## Point defects in crystals that contain molybdenum: outward shift of the neighbours, defect formation energy and maximum shift of a host atom

Using UPET with PET-OMat-S, we calculated the outward shift of the neighbours, defect formation energy and maximum shift of a host atom of 8 point defects in crystals that contain molybdenum. The results are tabulated here.

\begin{tabular}{lrrrrr}
\hline
crystal & crystal structure & defect & mean outward shift of neighbours (Å) & defect formation energy (eV) & max. shift of a host atom (Å) \\
\hline
TiNb2MoN4 & P3m1 & Nb-on-Mo antisite, cell of 32 atoms & 0.03 & -1.4 & 0.0 \\
Ti3Al8Mo & Amm2 & Ti-on-Al antisite (next to 8 Al, 2 Mo and 2 Ti), cell of 36 atoms & 0.00 & 0.2 & 0.1 \\
TaMoN2 & P-3m1 & Mo-on-Ta antisite (site 1 of 2), cell of 32 atoms & 0.00 & 0.7 & 0.1 \\
V2Mo8Si3Ge3 & C2 & Mo vacancy (9-fold site), cell of 31 atoms & -0.06 & 1.2 & 0.2 \\
W2MoSi6 & C222 & W vacancy, cell of 35 atoms & -0.08 & 2.3 & 0.1 \\
TaCo6Mo & P4/mmm & Mo vacancy, cell of 31 atoms & -0.04 & 3.0 & 0.0 \\
MoSiC2 & P6\_3mc & C-on-Si antisite, cell of 32 atoms & -0.24 & 3.2 & 0.3 \\
TaWMo & I4mm & Ta vacancy, cell of 26 atoms & -0.02 & 4.6 & 0.0 \\
\hline
\end{tabular}

Crystals with a larger outward shift of the neighbours tend to have a lower defect formation energy. For the Ta vacancy in TaWMo and the W vacancy in W2MoSi6, the trend is reversed: -0.02 Å against -0.08 Å in outward shift of the neighbours, but 4.6 eV against 2.3 eV in defect formation energy, so the defect formation energy of the Ta vacancy in TaWMo is higher. Among all entries, the Nb-on-Mo antisite in TiNb2MoN4 has the largest outward shift of the neighbours at 0.03 Å, while the C-on-Si antisite in MoSiC2 has the smallest at -0.24 Å.

Here the defects carry no charge, and their energies assume atoms are exchanged with the pure elements.